**Crystals that contain sulfur: band gaps**

Below are 8 crystals that contain sulfur with their band gaps, calculated with HSE06 using VASP. All structures had been relaxed with PBEsol before these calculations. No calculation was needed for the mean atomic mass. It is fixed by each formula.

```
crystal	mean atomic mass (u)	band gap (eV)
BeS (wurtzite)	20.54	4.61
ZnAl2S4 (spinel)	35.37	3.43
Zn4Te2SeS (Cm)	78.47	1.92
Au3PS4 (Pmn2_1)	93.77	1.88
LiGaSeS (P2/c)	46.92	1.81
Zn3Hg2SeS4 (R3m)	80.45	1.38
Hg3Pb3TeSe2S3 (P31m)	133.76	0.95
Hg4TeS3 (P3m1)	128.27	0.00
```

Crystals with a higher mean atomic mass tend to have a smaller band gap. The tendency does not hold for Zn4Te2SeS and LiGaSeS. With 78.47 u, Zn4Te2SeS has a higher mean atomic mass than LiGaSeS (46.92 u), while its band gap, 1.92 eV, is larger than that of LiGaSeS (1.81 eV). Of all entries, BeS has the largest band gap (4.61 eV) and Hg4TeS3 the smallest band gap (0.00 eV).